**Computed values of mean nearest-neighbour distance and formation energy for crystals that contain magnesium**

I used MACE with MACE-MPA-0 to calculate the mean nearest-neighbour distance and formation energy of 11 crystals that contain magnesium. The table collects the results. I did not calculate the mean atomic mass. It follows directly from the formula of each crystal.

```
crystal       structure  mean nearest-neighbour distance (Å)  formation energy (eV/atom)  mean atomic mass (u)
MgScGaO4            R3m                               1.9922                     −2.8324                    29
MgSnN2            P-6m2                               2.1542                     −0.2954                    43
MgZr2ZnO6            R3                               2.0500                     −2.9337                    37
Mg2CdSb2          P-3m1                               2.9396                     −0.2032                    81
Mg2Zn3Te5          Imm2                               2.7140                     −0.6470                    88
Mg5TeS4            R-3m                               2.6550                     −1.2600                    38
MgZn2CdGe2O8       Imm2                               1.9682                     −1.7870                    39
Mg2Cu            P6_222                               2.7024                     −0.1078                    37
BaCaMg2Zn2         Amm2                               3.0623                     −0.1277                    59
MgCdSiGeO6           R3                               1.8940                     −2.1902                    33
Mg3Zn2S5           Immm                               2.5628                     −1.0503                    36
```

In this table the largest mean nearest-neighbour distance belongs to BaCaMg2Zn2, with 3.0623 Å, and the smallest mean nearest-neighbour distance to MgCdSiGeO6, with 1.8940 Å. As a rule, the mean nearest-neighbour distance and the formation energy rise together in this table, though not in every case. The tendency does not hold for MgZr2ZnO6 and MgZn2CdGe2O8. The mean nearest-neighbour distance of MgZr2ZnO6 is larger (2.0500 Å against 1.9682 Å), but its formation energy (−2.9337 eV/atom) is lower than that of MgZn2CdGe2O8 (−1.7870 eV/atom).